Here you will find 10 crystals of space group P2_1, each with its formation energy and Poisson's ratio. None of these values are measured. They come from PBEsol calculations run in the unnamed code.

| crystal | formation energy (eV/atom) | Poisson's ratio |
|---|---|---|
| Re2SiGe | -0.125 | 0.333 |
| ZnH4SeN2 | -0.326 | 0.257 |
| ZnH4SN2 | -0.359 | 0.253 |
| Co2SiGe | -0.490 | 0.287 |
| Ru2SiGe | -0.499 | 0.296 |
| HfTiSe4 | -1.091 | 0.266 |
| NbAlO4 | -2.809 | 0.290 |
| LaTaO4 | -3.206 | 0.328 |
| ScTaO4 | -3.252 | 0.289 |
| YTaO4 | -3.278 | 0.277 |

Of the crystals listed, Re2SiGe has the highest formation energy (-0.125 eV/atom) and YTaO4 the lowest (-3.278 eV/atom). Sorting by Poisson's ratio does not put the crystals in any recognisable order of formation energy. Down one group of the periodic table, with everything else unchanged, the formation energy does not follow a single direction: ScTaO4 -3.252 eV/atom, YTaO4 -3.278 eV/atom, LaTaO4 -3.206 eV/atom. Compare Co2SiGe and NbAlO4. Their Poisson's ratios, 0.287 and 0.290, are close, while their formation energies are not: -0.490 eV/atom for Co2SiGe, -2.809 eV/atom for NbAlO4.